**Table of defect formation energy, gap between filled and empty levels, maximum shift of a host atom and outward shift of the neighbours for point defects in crystals that contain selenium**

The defect formation energy, gap between filled and empty levels, maximum shift of a host atom and outward shift of the neighbours below were calculated for 17 point defects in crystals that contain selenium with r2SCAN, using VASP 6.6.1.

| crystal | crystal structure | defect | defect formation energy (eV) | gap between filled and empty levels (eV) | max. shift of a host atom (Å) | mean outward shift of neighbours (Å) |
|---|---|---|---|---|---|---|
| Sn4Se3S5 | R3m | Se-on-S antisite (site 1 of 3), cell of 24 atoms | 0.138 | 0.909 | 0.0 | 0.0 |
| Ga4TeSeS2 | – | Te-on-Se antisite, sheet, cell of 32 atoms | 0.787 | 1.780 | 0.1 | 0.1 |
| PbSe | rock salt | Pb-on-Se antisite, cell of 32 atoms | 1.513 | 0.000 | 0.1 | 0.1 |
| Zn2SeS | R3m | Se-on-S antisite, cell of 28 atoms | 0.246 | 2.082 | 0.1 | 0.1 |
| Zn2Pb6Se5S3 | Pm | Se-on-S antisite (next to 3 Zn), cell of 32 atoms | -0.070 | 1.003 | 0.1 | 0.1 |
| Pb3TeSe2 | P2/m | Pb vacancy (site 4 of 4), cell of 23 atoms | 2.387 | 0.000 | 0.2 | 0.1 |
| Ge2PbTe2Se | P3m1 | Ge-on-Pb antisite, cell of 24 atoms | 0.872 | 0.703 | 0.2 | -0.2 |
| ReSeS | F-43m | Re vacancy, cell of 23 atoms | 3.213 | 0.000 | 0.2 | 0.0 |
| Hg2SeS | P-4m2 | Hg vacancy, cell of 31 atoms | 2.207 | 0.000 | 0.3 | -0.2 |
| Mg6TeSe3S2 | P3m1 | Se vacancy (site 3 of 3), cell of 47 atoms | 4.657 | 1.751 | 0.3 | -0.2 |
| MgZnSe2 | P3m1 | Se vacancy (site 4 of 6), cell of 35 atoms | 4.380 | 1.731 | 0.3 | -0.3 |
| MgHgTeSe | R3m | Mg vacancy, cell of 27 atoms | 3.846 | 0.000 | 0.4 | 0.0 |
| Sb4Te3Se3 | – | Te vacancy (site 1 of 3), sheet, cell of 19 atoms | 1.400 | 0.578 | 0.4 | -0.2 |
| KPt2Se3 | R-3m | Se vacancy, cell of 23 atoms | 2.876 | 0.152 | 0.5 | -0.1 |
| CdSe | zinc blende | Se vacancy, cell of 31 atoms | 3.245 | 1.782 | 0.5 | -0.5 |
| Zn6TeSe3S2 | P3m1 | Se vacancy (site 1 of 3), cell of 35 atoms | 3.988 | 0.805 | 0.6 | -0.3 |
| PbBi2Se4 | – | Bi vacancy, sheet, cell of 27 atoms | 2.665 | 0.000 | 1.0 | 0.3 |

- The defect formation energy ranges from -0.070 eV for the Se-on-S antisite in Zn2Pb6Se5S3 to 4.657 eV for the Se vacancy in Mg6TeSe3S2.
- A higher defect formation energy tends to go with a larger maximum shift of a host atom.
- Not all crystals follow this. The Se vacancy in Mg6TeSe3S2 has a higher defect formation energy than the Bi vacancy in PbBi2Se4 (4.657 eV against 2.665 eV) but a smaller maximum shift of a host atom (0.3 Å against 1.0 Å).
- Likewise, the Re vacancy in ReSeS has a higher defect formation energy than the Te vacancy in Sb4Te3Se3 (3.213 eV against 1.400 eV), yet its maximum shift of a host atom is smaller, at 0.2 Å against 0.4 Å.
- The 3 crystals that contain magnesium have a mean defect formation energy of 4.294 eV, the others one of 1.819 eV.

All defects are neutral. Their energies refer to atoms exchanged with the pure elements.